The table below lists the distance to the site's neighbours, change in volume per atom and maximum gap near the Fermi level of 11 antimony-doped crystals, calculated with HSE06 in the unnamed plane-wave code.

```
crystal	crystal structure	defect	mean distance to neighbours (Å)	change in volume (%)	max. gap near the Fermi level (eV)
Al4C3	R-3m	Sb-doped, cell of 63 atoms	2.44	3.92	1.38
Cd3Hg2SeS4	I-4m2	Sb-doped, cell of 30 atoms	2.64	2.42	0.96
Sc4C3	I-43d	Sb-doped, cell of 28 atoms	2.18	1.65	1.34
AlN	wurtzite	Sb-doped, cell of 72 atoms	2.23	1.62	3.14
Sn3Pb3Se5S	P3m1	Sb-doped, cell of 48 atoms	2.92	1.41	0.48
Sr5TeSe4	I4/m	Sb-doped, cell of 40 atoms	3.30	1.24	1.31
Bi2SeO2	I4/mmm	Sb-doped, cell of 45 atoms	2.10	0.66	1.32
TaBiO4	P-1	Sb-doped, cell of 24 atoms	2.46	0.33	4.12
BaYAgTe3	Cmcm	Sb-doped, cell of 36 atoms	2.98	-0.28	1.16
Nb2O5	C2/c	Sb-doped, cell of 42 atoms	1.98	-0.35	4.21
Ta2O5	C2/c	Sb-doped, cell of 28 atoms	1.98	-0.46	4.58
```

- In most cases, a crystal with a larger maximum gap near the Fermi level has a smaller distance to the site's neighbours.
- The tendency does not hold for Sb-doped TaBiO4 and Sb-doped Bi2SeO2. Although the maximum gap near the Fermi level of Sb-doped TaBiO4 is larger (4.12 eV, compared with 1.32 eV), its distance to the site's neighbours of 2.46 Å is larger than the 2.10 Å of Sb-doped Bi2SeO2.
- Likewise, Sb-doped Sr5TeSe4 does not follow the tendency when set beside Sb-doped Cd3Hg2SeS4. Its maximum gap near the Fermi level is larger (1.31 eV against 0.96 eV for Sb-doped Cd3Hg2SeS4), and yet its distance to the site's neighbours (3.30 Å) is larger than that of Sb-doped Cd3Hg2SeS4 (2.64 Å).
- The mean maximum gap near the Fermi level is 3.56 eV among the 4 crystals that contain oxygen and 1.40 eV among those that do not.